# Crystals with the zinc-blende structure, with calculated minimum direct gaps

This table holds calculated minimum direct gaps for 10 crystals with the zinc-blende structure. The method was LAK, and the program VASP. The crystal structures had been relaxed beforehand with a different method, r2SCAN. Mean atomic masses follow from the formulas alone and are not part of the computed results.

| crystal | minimum direct gap (eV) | mean atomic mass (u) |
|---|---|---|
| InSb | 0.27 | 118 |
| ZnTe | 2.05 | 96 |
| InAs | 0.54 | 95 |
| GaAs | 1.42 | 72 |
| GaP | 2.94 | 50 |
| ZnS | 3.21 | 49 |
| BAs | 3.63 | 43 |
| AlN | 5.36 | 20 |
| MgO | 4.50 | 20 |
| SiC | 5.54 | 20 |

- Of all entries, SiC has the largest minimum direct gap (5.54 eV) and InSb the smallest (0.27 eV).
- As a tendency, the crystals whose mean atomic mass is higher show a smaller minimum direct gap.
- An exception is found in ZnTe and InAs: the mean atomic mass of ZnTe is higher (96 u against 95 u), but its minimum direct gap of 2.05 eV is larger than the 0.54 eV of InAs.